**Calculated maximum gap near the Fermi level, change in volume per atom and distance to the site's neighbours of point defects in crystals that contain oxygen**

The table lists the calculated maximum gap near the Fermi level, change in volume per atom and distance to the site's neighbours of 12 point defects in crystals that contain oxygen. All values were obtained with PBEsol in VASP.

| crystal | crystal structure | defect | max. gap near the Fermi level (eV) | change in volume (%) | mean distance to neighbours (Å) |
|---|---|---|---|---|---|
| Al2O3 | R-3c | Li-doped, cell of 40 atoms | 5.9 | 0.86 | 2.051 |
| HfTi3O8 | Cm | 11.1% Sb | 2.7 | 1.61 | 1.982 |
| ZnSnO3 | R-3 | 12.5% In | 1.2 | 2.36 | 2.191 |
| Hf2SiSnO8 | I-4m2 | Zr-doped, cell of 24 atoms | 3.5 | 0.47 | 2.063 |
| HfSnO4 | Cmmm | Sb-doped, +3% biaxial strain in the (001) plane, cell of 24 atoms | 1.3 | 0.63 | 2.132 |
| Mg2TiGeO6 | R3 | Al-doped, cell of 40 atoms | 3.3 | -0.72 | 1.927 |
| Y2TeO2 | I4/mmm | 25% Pb | 1.1 | 7.79 | 2.400 |
| LiH2BrO | Cmcm | 25% Te | 2.9 | 4.35 | 2.431 |
| SrTiO3 | cubic perovskite | Ta-doped, cell of 35 atoms | 2.0 | 1.62 | 1.972 |
| TiSiO4 | Cmmm | N-doped, cell of 24 atoms | 0.6 | 0.62 | 1.896 |
| Ba2HfPbO6 | Fm-3m | Sb-doped, cell of 40 atoms | 2.2 | -0.06 | 2.040 |
| ZnCr2O4 | spinel | N-doped, cell of 28 atoms | 0.4 | -0.44 | 1.924 |

Y2TeO2 with 25% Pb shows the largest change in volume per atom in the table, 7.79 %. The smallest change in volume per atom, -0.72 %, belongs to Al-doped Mg2TiGeO6. As a tendency, the crystals with the larger changes in volume per atom also have the larger distances to the site's neighbours. Ta-doped SrTiO3 and Zr-doped Hf2SiSnO8 depart from this tendency. The change in volume per atom of Ta-doped SrTiO3 is larger (1.62 % against 0.47 %), but its distance to the site's neighbours is smaller (1.972 Å against 2.063 Å).